Calculated values of band gap and volume per atom for crystals of space group P6_3/mmc that contain oxygen

Using GPAW with PBE+D3(BJ), the band gap and volume per atom were calculated for 11 crystals of space group P6_3/mmc that contain oxygen, and the table below presents them side by side.

| crystal | band gap (eV) | volume per atom (Å³) |
|---|---|---|
| NbO2 | 0.000 | 12.24 |
| LiGaO2 | 2.736 | 11.16 |
| CuO | 0.000 | 12.56 |
| GaCuO2 | 0.761 | 11.33 |
| LiO | 2.189 | 8.09 |
| TaO2 | 0.000 | 12.47 |
| AlInO3 | 2.310 | 11.06 |
| GaInO2 | 0.000 | 13.05 |
| LuAlO3 | 3.465 | 11.47 |
| NiO2 | 0.946 | 10.92 |
| GaAgO2 | 0.591 | 12.33 |

- Crystals with a larger volume per atom tend to have a smaller band gap, although this is a tendency rather than a strict rule.
- Compare LuAlO3 with NiO2: LuAlO3 has the larger volume per atom, 11.47 Å³ against 10.92 Å³, while its band gap of 3.465 eV is larger than the 0.946 eV of NiO2.
- Although GaCuO2 and LuAlO3 hardly differ in volume per atom (11.33 Å³ and 11.47 Å³), they are clearly apart in band gap, the values being 0.761 eV for GaCuO2 and 3.465 eV for LuAlO3.